Below are the energy above the bulk and mean nearest-neighbour distance of 12 sheets that contain zinc. None of these numbers are measured. They come from PET-OMat-S+D3(BJ) calculations done in UPET.

```
crystal           form  energy above the bulk (J/m²)  mean nearest-neighbour distance (Å)
Zn3CdCl8  single layer                          0.20                                2.500
Mg2ZnCl6  single layer                          0.20                                2.490
ZnCd2Cl6      2 layers                          0.20                                2.554
MgZnCl4   single layer                          0.20                                2.483
ZnCdCl4       3 layers                          0.21                                2.511
ZnCl2     single layer                          0.21                                2.475
Zn2PBr    single layer                          0.29                                2.370
ZnPbTe2       3 layers                          0.34                                2.758
Zn2NCl        3 layers                          0.36                                2.055
ZnSnSe2       4 layers                          0.38                                2.566
ZnSn3O4       3 layers                          0.42                                2.100
TiZnSb2   single layer                          0.61                                2.645
```

The mean nearest-neighbour distance is largest for ZnPbTe2, with 2.758 Å, and smallest for Zn2NCl, with 2.055 Å. Comparing the mean nearest-neighbour distance with the energy above the bulk across the table, no obvious trend shows up. With mean nearest-neighbour distances of 2.554 Å and 2.566 Å, ZnCd2Cl6 and ZnSnSe2 are very close in mean nearest-neighbour distance. Their energies above the bulk, 0.20 J/m² and 0.38 J/m², are not.